The values in the table were not taken from experiment but calculated with PBEsol in SIESTA: they gave the net spin moment per atom and formation energy of 19 crystals that contain manganese. We obtained the mean atomic mass from the formula of each crystal, not from the calculations.

```json
[
  {"crystal": "LuScMn4O8", "structure": "C2/m", "mean atomic mass (u)": 40.5, "net moment per atom (μB)": 1.28, "formation energy (eV/atom)": -2.34},
  {"crystal": "ZrMn2SnO6", "structure": "R3", "mean atomic mass (u)": 41.6, "net moment per atom (μB)": 1.00, "formation energy (eV/atom)": -2.08},
  {"crystal": "MnIn2FeO6", "structure": "P-6m2", "mean atomic mass (u)": 43.6, "net moment per atom (μB)": 0.86, "formation energy (eV/atom)": -1.67},
  {"crystal": "MnSnO3", "structure": "R3c", "mean atomic mass (u)": 44.3, "net moment per atom (μB)": 0.98, "formation energy (eV/atom)": -1.52},
  {"crystal": "Mn3Co3S2O4", "structure": "C2/m", "mean atomic mass (u)": 39.1, "net moment per atom (μB)": 1.05, "formation energy (eV/atom)": -0.79},
  {"crystal": "YMn2GeC", "structure": "Cmcm", "mean atomic mass (u)": 56.7, "net moment per atom (μB)": 0.53, "formation energy (eV/atom)": -0.47},
  {"crystal": "Mn2HN", "structure": "R-3m", "mean atomic mass (u)": 31.2, "net moment per atom (μB)": 0.88, "formation energy (eV/atom)": -0.46},
  {"crystal": "Na2Mn2AsP", "structure": "P4mm", "mean atomic mass (u)": 43.6, "net moment per atom (μB)": 0.00, "formation energy (eV/atom)": -0.43},
  {"crystal": "MnNiAsBr", "structure": "P3m1", "mean atomic mass (u)": 67.1, "net moment per atom (μB)": 0.75, "formation energy (eV/atom)": -0.15},
  {"crystal": "MnCoNi3Pt3", "structure": "P4mm", "mean atomic mass (u)": 109.4, "net moment per atom (μB)": 1.03, "formation energy (eV/atom)": -0.09},
  {"crystal": "MnFeNi2", "structure": "Cmmm", "mean atomic mass (u)": 57.0, "net moment per atom (μB)": 0.00, "formation energy (eV/atom)": -0.04},
  {"crystal": "Mn2CrTe3", "structure": "C2/m", "mean atomic mass (u)": 90.8, "net moment per atom (μB)": 0.13, "formation energy (eV/atom)": -0.01},
  {"crystal": "MnCo", "structure": "CsCl type", "mean atomic mass (u)": 56.9, "net moment per atom (μB)": 1.99, "formation energy (eV/atom)": 0.01},
  {"crystal": "Mn2Fe3Co3", "structure": "R-3m", "mean atomic mass (u)": 56.8, "net moment per atom (μB)": 2.07, "formation energy (eV/atom)": 0.04},
  {"crystal": "MnFeCo6", "structure": "P4/mmm", "mean atomic mass (u)": 58.0, "net moment per atom (μB)": 1.18, "formation energy (eV/atom)": 0.05},
  {"crystal": "MnFe2Co", "structure": "P4/mmm", "mean atomic mass (u)": 56.4, "net moment per atom (μB)": 1.88, "formation energy (eV/atom)": 0.05},
  {"crystal": "MnFe2", "structure": "CdI2 type", "mean atomic mass (u)": 55.5, "net moment per atom (μB)": 0.46, "formation energy (eV/atom)": 0.06},
  {"crystal": "MnAg3", "structure": "Cmmm", "mean atomic mass (u)": 94.6, "net moment per atom (μB)": 1.02, "formation energy (eV/atom)": 0.22},
  {"crystal": "Mn3Cu3Sb2As", "structure": "P3m1", "mean atomic mass (u)": 74.9, "net moment per atom (μB)": 1.45, "formation energy (eV/atom)": 0.24}
]
```

Taking only the 6 crystals that contain cobalt, we obtained a mean net spin moment per atom of 1.53 μB, compared with 0.72 μB for all others. Knowing the formation energy of a crystal in this set did not tell us much about its net spin moment per atom.